HSE03 calculations with VASP were performed for 11 crystals that contain strontium, and the resulting minimum direct gaps are given in the table. The crystal structures had been relaxed beforehand with r2SCAN. Mean atomic masses were obtained from the formulae rather than from the calculations.

\begin{tabular}{lrrr}
\hline
crystal & structure & minimum direct gap (eV) & mean atomic mass (u) \\
\hline
Sr2TiO4 & I4/mmm & 3.358 & 41.0 \\
Sr2HfO4 & I4/mmm & 5.179 & 59.7 \\
Sr3WO6 & R-3 & 4.287 & 54.3 \\
SrTiAl2O6 & P4/mmm & 1.498 & 28.5 \\
Sr2MgGe2O7 & P-42\_1m & 5.286 & 38.1 \\
BaSrHfSnO6 & P4/mmm & 3.519 & 61.8 \\
Sr2MgSn2O7 & P-42\_1m & 3.696 & 45.7 \\
BaSr2Sn3O6 & C2 & 0.544 & 63.7 \\
SrZrAl2O6 & P4/mmm & 3.501 & 32.9 \\
Sr2ScTaO6 & P4/mmm & 2.580 & 49.7 \\
Sr2PdO3 & Immm & 1.999 & 54.9 \\
\hline
\end{tabular}

Within this table, the minimum direct gap shows no systematic dependence on the mean atomic mass. The largest minimum direct gap is found for Sr2MgGe2O7 (5.286 eV), the smallest for BaSr2Sn3O6 (0.544 eV).